For 8 crystals that contain platinum, the degree of spin polarisation near the Fermi level, minimum optical phonon frequency and volume per atom given here were computed at the PBEsol level using VASP 6.6.1.

| crystal | degree of spin polarisation (%) | min. optical phonon at Γ (cm⁻¹) | volume per atom (Å³) |
|---|---|---|---|
| MnNiPtGe (F-43m) | 21 | 68.44 | 13.30 |
| NiPt2W (P4/mmm) | 4 | 76.08 | 14.04 |
| TiPt2 (Cmmm) | 21 | 78.62 | 14.89 |
| FeCoPt2 (Pmmm) | 60 | 85.55 | 13.19 |
| FeCoPt2 (P4/mmm) | 43 | 96.65 | 13.03 |
| FeAuPt2 (P4/mmm) | 65 | 98.44 | 14.85 |
| CoNiPdPt (P4mm) | 60 | 102.04 | 12.76 |
| CoPt (P4/mmm) | 62 | 162.35 | 12.91 |

- Of all entries, FeAuPt2 shows the highest degree of spin polarisation near the Fermi level (65 %). At the other end stands NiPt2W, with 4 %.
- The minimum optical phonon frequencies and degrees of spin polarisation near the Fermi level broadly follow each other: where the minimum optical phonon frequency is higher, the degree of spin polarisation near the Fermi level is mostly higher too.
- The trend does not hold for NiPt2W and MnNiPtGe. Although the minimum optical phonon frequency of NiPt2W is higher (76.08 cm⁻¹ compared with 68.44 cm⁻¹), its degree of spin polarisation near the Fermi level of 4 % is lower than the 21 % of MnNiPtGe.
- Of the crystals in the table, 4 contain cobalt. Their mean degree of spin polarisation near the Fermi level is 56 %, while that of the rest is 28 %.